**Table of volume per atom, band gap and density for crystals of space group P4/mbm**

This table holds calculated volume per atom, band gap and density for 10 crystals of space group P4/mbm. The method is PBE, and the program is SIESTA. The column with the mean atomic mass needs no calculation. The formula fixes it.

```
crystal   volume per atom (Å³)  band gap (eV)  density (g/cm³)  mean atomic mass (u)
La2InNi2                22.640            0.0            7.482                 102.0
Ca2Au2Pb                25.837            0.0            8.757                 136.3
Hf3Si2                  18.194            0.0           10.799                 118.3
Zr3Si2                  18.826            0.0            5.819                  66.0
Li3Si2                  15.902            0.0            1.608                  15.4
SrTiO3                  12.237            1.8            4.980                  36.7
LiTaO3                  11.584            2.3            6.763                  47.2
Rb3TiF7                 18.146            3.0            3.638                  39.8
SrZrO3                  14.203            3.2            5.304                  45.4
SrHfO3                  13.979            3.6            7.463                  62.8
```

Crystals with a larger band gap mostly have a smaller volume per atom. SrTiO3 and Rb3TiF7 are one counterexample. The band gap of Rb3TiF7 (3.0 eV) is larger than that of SrTiO3 (1.8 eV), but the volume per atom of Rb3TiF7 (18.146 Å³) is larger than that of SrTiO3 (12.237 Å³). The 4 crystals that contain oxygen have a mean band gap of 2.7 eV. The others average 0.5 eV. SrTiO3 1.8 eV, SrZrO3 3.2 eV, SrHfO3 3.6 eV. Going down the group, the band gap rises at each step.